Mean nearest-neighbour distance, band gap and density in a set of crystals that contain zirconium

The table below lists the mean nearest-neighbour distance, band gap and density of 14 crystals that contain zirconium, calculated with vdW-DF2 in SIESTA. Mean atomic masses are also listed. They follow from the formula of each crystal rather than from the calculations.

```
crystal     structure  mean atomic mass (u)  mean nearest-neighbour distance (Å)  band gap (eV)  density (g/cm³)
Zr2HfGeO8          Cm                 46.80                                 2.04            2.5              5.4
MgZrO3             Cm                 32.71                                 2.06            2.8              4.2
ZrTiPb2O6          Cm                 64.95                                 2.07            2.8              7.2
CaZrO3             Cm                 35.86                                 2.14            3.0              4.2
Sr2ZrTiO6        Pmna                 41.03                                 2.16            1.9              4.9
SrZrO3             Cm                 45.37                                 2.16            3.4              4.7
ZrHfPb2O6          Cm                 78.01                                 2.18            2.7              8.3
Sr2ZrRuO6        Pmna                 46.35                                 2.18            0.0              5.4
Sr2ZrHfO6        Pmna                 54.09                                 2.22            3.5              6.1
BaSrZrHfO6       Pmmm                 59.07                                 2.30            3.3              6.4
ZrTaC2           R-3m                 74.05                                 2.32            0.0              9.7
Ba3Zr2SnO9     P4/mmm                 57.14                                 2.32            1.5              6.0
Zr2HfTiSi4         Pm                 65.14                                 2.62            0.0              6.1
Zr2Cu          I4/mmm                 82.00                                 2.91            0.0              6.7
```

The mean nearest-neighbour distance and the mean atomic mass show a broad tendency to go together. Crystals with a larger mean nearest-neighbour distance mostly also have a higher mean atomic mass. The trend does not hold for all pairs. The mean nearest-neighbour distance of Sr2ZrRuO6 is larger than that of ZrTiPb2O6 (2.18 Å against 2.07 Å), but its mean atomic mass is lower (46.35 u against 64.95 u). The mean nearest-neighbour distance increases monotonically in the series MgZrO3 2.06 Å, CaZrO3 2.14 Å, SrZrO3 2.16 Å, where only one element changes, moving down a group.

These calculations do not establish that each of the crystals can be prepared, and some have so far been described only on paper.